Results for point defects in crystals that contain gallium, distance to the site's neighbours, maximum gap near the Fermi level and change in volume per atom

Below are distance to the site's neighbours, maximum gap near the Fermi level and change in volume per atom for 9 point defects in crystals that contain gallium. Every value comes from r2SCAN calculations done in the unnamed code.

| crystal | crystal structure | defect | mean distance to neighbours (Å) | max. gap near the Fermi level (eV) | change in volume (%) |
|---|---|---|---|---|---|
| Ga2O3 | C2/m | Be-doped, cell of 40 atoms | 1.686 | 2.5 | -1.67 |
| AlGa2N3 | P6_3mc | Si-doped, cell of 48 atoms | 1.783 | 2.8 | -0.04 |
| Al2Ga3InN6 | Cm | 16.7% Mn | 1.998 | 0.7 | 0.72 |
| GaP | zinc blende | Be-doped, cell of 32 atoms | 2.201 | 1.8 | -1.81 |
| GaAgO2 | R-3m | 7.69% Hg | 2.219 | 0.8 | 0.80 |
| GaInCu2O4 | Pmma | Hg-doped, cell of 32 atoms | 2.305 | 0.5 | 4.15 |
| Sc2GaIn2N5 | Cm | O-doped, cell of 30 atoms | 2.333 | 2.0 | 0.85 |
| Ga2S3 | P6_1 | In-doped, cell of 30 atoms | 2.473 | 2.2 | 2.01 |
| Ga3InAs4 | Amm2 | Sn-doped, cell of 32 atoms | 2.612 | 0.4 | 1.10 |

There is a general tendency for a larger change in volume per atom to come with a larger distance to the site's neighbours. Compared with Be-doped GaP, Si-doped AlGa2N3 has a larger change in volume per atom, -0.04 % against -1.81 %, and nevertheless a smaller distance to the site's neighbours, 1.783 Å against 2.201 Å. Also off the trend are Hg-doped GaInCu2O4 and Sn-doped Ga3InAs4. The change in volume per atom of Hg-doped GaInCu2O4 is larger (4.15 % against 1.10 %), while its distance to the site's neighbours is smaller than that of Sn-doped Ga3InAs4 (2.305 Å against 2.612 Å). At the top of the range sits Sn-doped Ga3InAs4, with a distance to the site's neighbours of 2.612 Å. Be-doped Ga2O3 is at the bottom with 1.686 Å.